Crystals of space group I-4m2: elastic constant C12, band gap, maximum zone-centre phonon frequency without LO shift and volume per atom

For 13 crystals of space group I-4m2, the elastic constant C12, band gap, maximum zone-centre phonon frequency without LO shift and volume per atom were calculated with LDA using SIESTA. The results are collected in the following table.

<table>
<tr><th>crystal</th><th>C12 (GPa)</th><th>band gap (eV)</th><th>max. phonon at Γ, no LO shift (cm⁻¹)</th><th>volume per atom (Å³)</th></tr>
<tr><td>MgScS2I</td><td>56</td><td>1.9</td><td>397.66</td><td>25.49</td></tr>
<tr><td>BaNiAgP2</td><td>58</td><td>0.0</td><td>344.56</td><td>18.85</td></tr>
<tr><td>AlIn2Sb2P</td><td>25</td><td>0.3</td><td>334.85</td><td>29.12</td></tr>
<tr><td>In3As2P</td><td>31</td><td>0.0</td><td>306.12</td><td>26.90</td></tr>
<tr><td>MgZn2SeS2</td><td>45</td><td>2.1</td><td>382.02</td><td>20.73</td></tr>
<tr><td>Ge2Sn3C</td><td>41</td><td>0.0</td><td>452.01</td><td>23.73</td></tr>
<tr><td>Al2CuAsSe2</td><td>40</td><td>0.8</td><td>406.95</td><td>21.51</td></tr>
<tr><td>Al2CuAsS2</td><td>43</td><td>1.0</td><td>458.29</td><td>19.25</td></tr>
<tr><td>Ge2Pb3C</td><td>46</td><td>0.0</td><td>403.49</td><td>26.70</td></tr>
<tr><td>Cd3Te2Se</td><td>34</td><td>0.5</td><td>189.27</td><td>31.19</td></tr>
<tr><td>Mg5TeSe4</td><td>31</td><td>1.9</td><td>333.10</td><td>27.03</td></tr>
<tr><td>YSc2InN4</td><td>112</td><td>0.6</td><td>521.75</td><td>12.14</td></tr>
<tr><td>Al2CuAsTe2</td><td>34</td><td>0.9</td><td>373.05</td><td>25.06</td></tr>
</table>

As a rule, though not without exceptions, a higher elastic constant C12 is accompanied by a smaller volume per atom. Against this tendency, Ge2Pb3C has a higher elastic constant C12 than Al2CuAsSe2 (46 GPa and 40 GPa) but a larger volume per atom (26.70 Å³ and 21.51 Å³).

The elastic constant C12 decreases monotonically in the series Al2CuAsS2 43 GPa, Al2CuAsSe2 40 GPa, Al2CuAsTe2 34 GPa, where only one element changes, moving down a group. The elastic constant C12 ranges from 25 GPa for AlIn2Sb2P to 112 GPa for YSc2InN4.